The table lists the mean nearest-neighbour distance, Young's modulus, longitudinal speed of sound and bulk modulus of 11 crystals of space group I4/mmm that contain chlorine, calculated with PBEsol in VASP 6.6.1.

| crystal | mean nearest-neighbour distance (Å) | Young's modulus (GPa) | longitudinal speed of sound (km/s) | bulk modulus (GPa) |
|---|---|---|---|---|
| CsAuCl3 | 2.59 | 18.7 | 2.3 | 16.71 |
| Li3Cl2F | 2.11 | 50.5 | 5.1 | 28.87 |
| K2Na2HCl3 | 2.78 | 29.7 | 4.4 | 20.27 |
| Mg3H2Cl4 | 2.13 | 37.9 | 5.0 | 26.36 |
| Cs2SnBr2Cl4 | 2.77 | 15.7 | 2.2 | 11.12 |
| Ba3In2Cl2O5 | 2.44 | 86.2 | 4.5 | 73.78 |
| Ag3BrCl2 | 2.70 | 25.1 | 3.3 | 54.89 |
| K2CdCl4 | 2.70 | 24.1 | 3.6 | 23.42 |
| Cs2InAgBr2Cl4 | 2.81 | 30.9 | 3.2 | 30.48 |
| Li3BrCl2 | 2.51 | 53.1 | 4.7 | 32.47 |
| K3BrCl2 | 3.13 | 23.6 | 3.6 | 17.29 |

In the table, Ba3In2Cl2O5 has the highest bulk modulus, at 73.78 GPa, and Cs2SnBr2Cl4 has the lowest bulk modulus, at 11.12 GPa. The bulk modulus and the Young's modulus tend to rise together. Compare Ag3BrCl2 with Li3Cl2F: the bulk modulus is 54.89 GPa and 28.87 GPa, so Ag3BrCl2 has the higher bulk modulus. The Young's modulus of Ag3BrCl2 (25.1 GPa) is nevertheless lower than that of Li3Cl2F (50.5 GPa).